This table contains 13 crystals that contain magnesium and their Young's modulus, mean nearest-neighbour distance, elastic constant C11 and minimum optical phonon frequency, each calculated with MACE-MPA-0+D3(BJ) in MACE.

| crystal | structure | Young's modulus (GPa) | mean nearest-neighbour distance (Å) | C11 (GPa) | min. optical phonon at Γ (cm⁻¹) |
|---|---|---|---|---|---|
| Mg2SiSnO6 | R3 | 235.15 | 1.890 | 337.0 | 196.0 |
| Mg3Zn2O5 | R-3m | 234.39 | 2.117 | 309.9 | 98.0 |
| MgSc2SnO6 | P-6m2 | 90.42 | 2.007 | 198.1 | 69.8 |
| MgZnCdO3 | P3m1 | 80.86 | 2.011 | 158.5 | 50.0 |
| Mg4NbAlO8 | I-4 | 71.46 | 1.864 | 100.0 | 97.8 |
| MgZnCd2O4 | P3m1 | 64.31 | 2.051 | 131.1 | 33.0 |
| Cs2MgS2O6 | R-3m | 58.92 | 1.895 | 109.1 | 86.4 |
| CaMgPI | R3m | 57.03 | 2.783 | 91.9 | 75.9 |
| MgPbO2 | P4mm | 54.30 | 2.093 | 125.2 | 173.8 |
| MgZnSe2 | P6_3mc | 53.18 | 2.488 | 86.1 | 33.3 |
| MgZnSe2 | P3m1 | 49.74 | 2.494 | 83.4 | 47.4 |
| MgCdSeS | R3m | 37.37 | 2.499 | 77.9 | 41.7 |
| Mg2Cd4Te3Se3 | P3m1 | 33.04 | 2.681 | 59.2 | 18.8 |

The highest Young's modulus in the table belongs to Mg2SiSnO6, at 235.15 GPa. The lowest Young's modulus belongs to Mg2Cd4Te3Se3, at 33.04 GPa. In most cases, a higher Young's modulus goes with a higher elastic constant C11. The tendency does not hold for Mg4NbAlO8 and MgPbO2. The Young's modulus of Mg4NbAlO8 is higher, 71.46 GPa against 54.30 GPa, but its elastic constant C11, 100.0 GPa, is lower than that of MgPbO2, 125.2 GPa. The 8 crystals that contain oxygen have a mean Young's modulus of 111.23 GPa, the others one of 46.07 GPa. Calculations of this kind say nothing about whether each of these crystals can be prepared. Several are hypothetical.